**Computed lattice thermal conductivity at 300 K and volume per atom for crystals that contain boron**

For 17 crystals that contain boron I have computed the lattice thermal conductivity at 300 K and volume per atom with r2SCAN, using the unnamed plane-wave code. The results are collected in the table below. The column of mean atomic masses stands apart from the others: its values follow from the composition alone.

| crystal | structure | mean atomic mass (u) | lattice thermal conductivity at 300 K (W/(m K)) | volume per atom (Å³) |
|---|---|---|---|---|
| Ga4B2Sb3As3 | P3m1 | 74.21 | 4.40 | 22.7 |
| GaB2SbAs2 | P3m1 | 60.49 | 51.16 | 18.1 |
| Ga3B2Sb5 | R3m | 83.96 | 20.59 | 24.4 |
| B2PN | Pmn2_1 | 16.65 | 48.24 | 8.7 |
| Al3BAsP3 | Pmm2 | 32.45 | 27.18 | 18.7 |
| GaB2Sb3 | P3m1 | 76.10 | 43.93 | 21.4 |
| B3SbAsP | P3m1 | 43.35 | 156.57 | 14.4 |
| B7Sb2As2P3 | R3m | 40.14 | 149.70 | 14.0 |
| CuBSe2 | I-42d | 58.07 | 7.42 | 16.9 |
| AlInBAs3 | Cm | 62.90 | 22.35 | 21.1 |
| AlInBP3 | Cm | 40.92 | 26.66 | 18.7 |
| Ga3B2P5 | R3m | 38.57 | 32.91 | 16.7 |
| Ga3B2As5 | R3m | 60.54 | 26.09 | 19.0 |
| B5SbAs3P | R3m | 43.16 | 228.45 | 14.1 |
| Ga2BSbAs2 | P3m1 | 70.31 | 40.87 | 21.2 |
| GaB2As3 | P3m1 | 52.68 | 65.80 | 16.5 |
| GaB2P3 | P3m1 | 30.71 | 73.12 | 14.3 |

Looking down the table, I see that the crystals with a larger volume per atom mostly show a lower lattice thermal conductivity at 300 K. I note an exception in GaB2Sb3 and CuBSe2. Although GaB2Sb3 has a larger volume per atom (21.4 Å³) than CuBSe2 (16.9 Å³), its lattice thermal conductivity at 300 K of 43.93 W/(m K) is higher than the 7.42 W/(m K) found for CuBSe2. No crystal in the table exceeds B5SbAs3P in lattice thermal conductivity at 300 K (228.45 W/(m K)), and none falls below Ga4B2Sb3As3 (4.40 W/(m K)).